Calculated Debye temperature, Poisson's ratio and formation energy of crystals of space group Cmmm

We calculated the Debye temperature, Poisson's ratio and formation energy of 13 crystals of space group Cmmm. The method was PBEsol. The calculations ran in VASP.

```json
[
  {"crystal": "FeCo", "elastic Debye temperature (K)": 500.07, "Poisson's ratio": 0.307, "formation energy (eV/atom)": 0.01},
  {"crystal": "AuPd3", "elastic Debye temperature (K)": 252.48, "Poisson's ratio": 0.385, "formation energy (eV/atom)": -0.03},
  {"crystal": "NbWMo2", "elastic Debye temperature (K)": 409.87, "Poisson's ratio": 0.307, "formation energy (eV/atom)": -0.06},
  {"crystal": "VMo3", "elastic Debye temperature (K)": 460.65, "Poisson's ratio": 0.315, "formation energy (eV/atom)": -0.07},
  {"crystal": "Al3CuRu2", "elastic Debye temperature (K)": 526.98, "Poisson's ratio": 0.268, "formation energy (eV/atom)": -0.60},
  {"crystal": "Ca4ZnCdN4", "elastic Debye temperature (K)": 444.60, "Poisson's ratio": 0.269, "formation energy (eV/atom)": -0.71},
  {"crystal": "ScHfNi4Si4", "elastic Debye temperature (K)": 456.61, "Poisson's ratio": 0.311, "formation energy (eV/atom)": -0.85},
  {"crystal": "Mg3ZnSe4", "elastic Debye temperature (K)": 350.42, "Poisson's ratio": 0.259, "formation energy (eV/atom)": -1.04},
  {"crystal": "Y3AlN4", "elastic Debye temperature (K)": 606.16, "Poisson's ratio": 0.249, "formation energy (eV/atom)": -1.54},
  {"crystal": "SiSn2PbO8", "elastic Debye temperature (K)": 519.28, "Poisson's ratio": 0.298, "formation energy (eV/atom)": -1.74},
  {"crystal": "HfGe2SnO8", "elastic Debye temperature (K)": 583.46, "Poisson's ratio": 0.285, "formation energy (eV/atom)": -2.18},
  {"crystal": "ScAsO4", "elastic Debye temperature (K)": 706.36, "Poisson's ratio": 0.275, "formation energy (eV/atom)": -2.24},
  {"crystal": "ZrHfO4", "elastic Debye temperature (K)": 528.58, "Poisson's ratio": 0.302, "formation energy (eV/atom)": -3.56}
]
```

Crystals with a higher Debye temperature mostly have a lower formation energy. An exception is FeCo. Its Debye temperature of 500.07 K is higher than the 350.42 K of Mg3ZnSe4. Its formation energy of 0.01 eV/atom is higher than the −1.04 eV/atom of Mg3ZnSe4. No crystal in the table has a formation energy above that of FeCo, which is 0.01 eV/atom. No crystal has one below that of ZrHfO4, which is −3.56 eV/atom. These calculations do not settle whether each crystal can be made. Several may exist only on paper.